Listed below are 8 crystals that contain tantalum with their minimum direct gaps, as calculated with HSEsol in the unnamed code. Before these calculations, all structures had been relaxed using PBE. The mean atomic mass came from the formula alone and needed no calculation.

```
crystal    structure  mean atomic mass (u)  minimum direct gap (eV)
Li7TaO6           R3                    23                    6.187
Li2TaNbO6        R-3                    38                    4.309
K4TaSbO6          P3                    46                    4.189
LiTaO3          Pnma                    47                    3.948
LiTaO3           R3c                    47                    5.182
LiTaO3          Cmcm                    47                    5.251
Ca2LuTaO6     P4/mmm                    53                    2.404
TiTa2SnO8      I-42m                    55                    1.512
```

The table showed a tendency for crystals of higher mean atomic mass to have a smaller minimum direct gap. Not every crystal followed this tendency. LiTaO3 (R3c), with a mean atomic mass of 47 u, had a higher mean atomic mass than K4TaSbO6 (46 u), yet its minimum direct gap of 5.182 eV was larger than the 4.189 eV of K4TaSbO6. LiTaO3 (Cmcm) and Li2TaNbO6 likewise did not follow the tendency: with 47 u against 38 u, LiTaO3 (Cmcm) had the higher mean atomic mass, while its minimum direct gap was larger, at 5.251 eV against 4.309 eV for Li2TaNbO6. Divided into the 5 crystals that contain lithium and the remaining ones, the table gave mean values of minimum direct gap of 4.975 eV and 2.702 eV.